We calculated the volumes per atom for 7 crystals that contain carbon with rVV10 in the unnamed code, and the results are listed below. The mean atomic mass in the table is not a result of the calculations. It follows directly from the chemical formula.

| crystal | structure | mean atomic mass (u) | volume per atom (Å³) |
|---|---|---|---|
| Se2C | R-3c | 57 | 28.35 |
| CS2 | R-3c | 25 | 25.21 |
| CF4 | C2/c | 18 | 12.55 |
| H2C4SN | P2_1/c | 12 | 11.49 |
| SiH9C3Cl | P2_1/m | 8 | 10.65 |
| H2C11OF4 | P-1 | 13 | 10.51 |
| HC | Pbca | 7 | 9.31 |

- There is a tendency here: a larger volume per atom usually goes along with a higher mean atomic mass.
- The trend is not followed by H2C4SN and H2C11OF4. The volume per atom of H2C4SN is larger (11.49 Å³, against 10.51 Å³ for H2C11OF4), while the mean atomic mass of H2C4SN, at 12 u, is lower than the 13 u of H2C11OF4.
- The 4 crystals that contain hydrogen have a mean volume per atom of 10.49 Å³. For the others, the mean is 22.04 Å³.
- The largest volume per atom belongs to Se2C (28.35 Å³), and the smallest to HC (9.31 Å³).